Below are outward shift of the neighbours and gap between filled and empty levels of 18 selenium vacancies in crystals that contain sulfur. They come from PBE+D3(BJ) calculations run in VASP 6.6.1.

```json
[
  {"crystal": "HfSeS", "crystal structure": "P3m1", "defect": "Se vacancy, cell of 26 atoms", "mean outward shift of neighbours (Å)": 0.296, "gap between filled and empty levels (eV)": 0.0},
  {"crystal": "Sn2Se3S", "crystal structure": "P3m1", "defect": "Se vacancy (site 2 of 3), cell of 23 atoms", "mean outward shift of neighbours (Å)": 0.020, "gap between filled and empty levels (eV)": 0.1},
  {"crystal": "Sn3Se5S", "crystal structure": "P3m1", "defect": "Se vacancy (site 5 of 5), cell of 35 atoms", "mean outward shift of neighbours (Å)": 0.017, "gap between filled and empty levels (eV)": 0.2},
  {"crystal": "Sn3Se4S2", "crystal structure": "P3m1", "defect": "Se vacancy (site 4 of 4), cell of 35 atoms", "mean outward shift of neighbours (Å)": 0.010, "gap between filled and empty levels (eV)": 0.2},
  {"crystal": "HfSnSe2S2", "crystal structure": "P3m1", "defect": "Se vacancy (next to 3 Sn), −3.6% biaxial strain in the (0001) plane, cell of 23 atoms", "mean outward shift of neighbours (Å)": -0.055, "gap between filled and empty levels (eV)": 0.2},
  {"crystal": "SnSeS", "crystal structure": "P6_3mc", "defect": "Se vacancy, +1.6% biaxial strain in the (0001) plane, cell of 23 atoms", "mean outward shift of neighbours (Å)": 0.016, "gap between filled and empty levels (eV)": 0.2},
  {"crystal": "W2Mo2Se5S3", "crystal structure": "Pm", "defect": "Se vacancy (site 2 of 5), cell of 23 atoms", "mean outward shift of neighbours (Å)": -0.047, "gap between filled and empty levels (eV)": 0.2},
  {"crystal": "In4TeSe2S", "crystal structure": "P3m1", "defect": "Se vacancy (site 1 of 2), cell of 31 atoms", "mean outward shift of neighbours (Å)": -0.264, "gap between filled and empty levels (eV)": 0.3},
  {"crystal": "HfSnSe3S", "crystal structure": "P3m1", "defect": "Se vacancy (site 2 of 3), cell of 23 atoms", "mean outward shift of neighbours (Å)": 0.005, "gap between filled and empty levels (eV)": 0.3},
  {"crystal": "Mo2Se3S", "crystal structure": "P-6m2", "defect": "Se vacancy (site 2 of 3), cell of 35 atoms", "mean outward shift of neighbours (Å)": -0.029, "gap between filled and empty levels (eV)": 0.4},
  {"crystal": "MoSeS", "crystal structure": "Cm", "defect": "Se vacancy (site 2 of 3), cell of 26 atoms", "mean outward shift of neighbours (Å)": -0.025, "gap between filled and empty levels (eV)": 0.4},
  {"crystal": "Ga2In2Se3S", "crystal structure": "R3m", "defect": "Se vacancy (site 3 of 3), cell of 31 atoms", "mean outward shift of neighbours (Å)": -0.266, "gap between filled and empty levels (eV)": 0.5},
  {"crystal": "GaIn5Se5S", "crystal structure": "P3m1", "defect": "Se vacancy (site 3 of 5), cell of 35 atoms", "mean outward shift of neighbours (Å)": -0.364, "gap between filled and empty levels (eV)": 0.5},
  {"crystal": "PtSnSeS3", "crystal structure": "P3m1", "defect": "Se vacancy, cell of 23 atoms", "mean outward shift of neighbours (Å)": -0.024, "gap between filled and empty levels (eV)": 0.5},
  {"crystal": "W2MoSe2S4", "crystal structure": "Cm", "defect": "Se vacancy (next to 1 Mo and 2 W), cell of 26 atoms", "mean outward shift of neighbours (Å)": -0.030, "gap between filled and empty levels (eV)": 0.5},
  {"crystal": "In2SeS", "crystal structure": "P-6m2", "defect": "Se vacancy, cell of 31 atoms", "mean outward shift of neighbours (Å)": -0.273, "gap between filled and empty levels (eV)": 0.5},
  {"crystal": "W4Se3S5", "crystal structure": "P3m1", "defect": "Se vacancy (site 3 of 3), cell of 35 atoms", "mean outward shift of neighbours (Å)": -0.079, "gap between filled and empty levels (eV)": 0.8},
  {"crystal": "WSeS", "crystal structure": "P-3m1", "defect": "Se vacancy (site 2 of 2), cell of 35 atoms", "mean outward shift of neighbours (Å)": -0.081, "gap between filled and empty levels (eV)": 0.8}
]
```

The largest outward shift of the neighbours belongs to the Se vacancy in HfSeS. The smallest belongs to the Se vacancy in GaIn5Se5S. The gap between filled and empty levels and the outward shift of the neighbours tend to move in opposite directions. The tendency does not hold for the Se vacancy in PtSnSeS3 and the Se vacancy in In4TeSe2S. The Se vacancy in PtSnSeS3 has a larger gap between filled and empty levels (0.5 eV vs. 0.3 eV). Its outward shift of the neighbours is nonetheless larger (−0.024 Å vs. −0.264 Å).